Density, volume per atom, formation energy and elastic constant C11 of crystals that contain selenium

The table lists the density, volume per atom, formation energy and elastic constant C11 of 8 crystals that contain selenium. We calculate all values with PET-OMat-S+D3(BJ) in UPET.

\begin{tabular}{lrrrrr}
\hline
crystal & structure & density (g/cm³) & volume per atom (Å³) & formation energy (eV/atom) & C11 (GPa) \\
\hline
Hg5Te4Se & I-4 & 7.78 & 34.0 & -0.0981 & 53.6 \\
InSe & P6\_3/mmc & 5.45 & 29.5 & -0.4895 & 61.2 \\
Bi5SbTe7Se2 & P3m1 & 7.62 & 32.2 & -0.2444 & 66.8 \\
Sr3Se2S & P-6m2 & 4.30 & 29.1 & -2.1168 & 75.8 \\
Al4TeSe2S & P3m1 & 3.51 & 25.1 & -0.5829 & 88.8 \\
MgZn4Se4S & R3m & 4.66 & 22.6 & -0.7953 & 101.6 \\
In4SeC2S & I-4 & 5.77 & 21.4 & 0.1509 & 110.4 \\
Hf2SeS3 & P3m1 & 6.63 & 22.2 & -1.6135 & 135.1 \\
\hline
\end{tabular}

- Crystals with a higher elastic constant C11 tend to have a smaller volume per atom.
- The trend breaks for Bi5SbTe7Se2 and InSe. Although the elastic constant C11 of Bi5SbTe7Se2 is higher (66.8 GPa, compared with 61.2 GPa for InSe), the volume per atom of Bi5SbTe7Se2 is larger (32.2 Å³, compared with 29.5 Å³).
- Of all the crystals here, Hf2SeS3 shows the highest elastic constant C11, at 135.1 GPa, while Hg5Te4Se shows the lowest elastic constant C11, at 53.6 GPa.
- The mean elastic constant C11 is 102.3 GPa for the 5 crystals that contain sulfur, compared with 60.5 GPa for the rest of the table.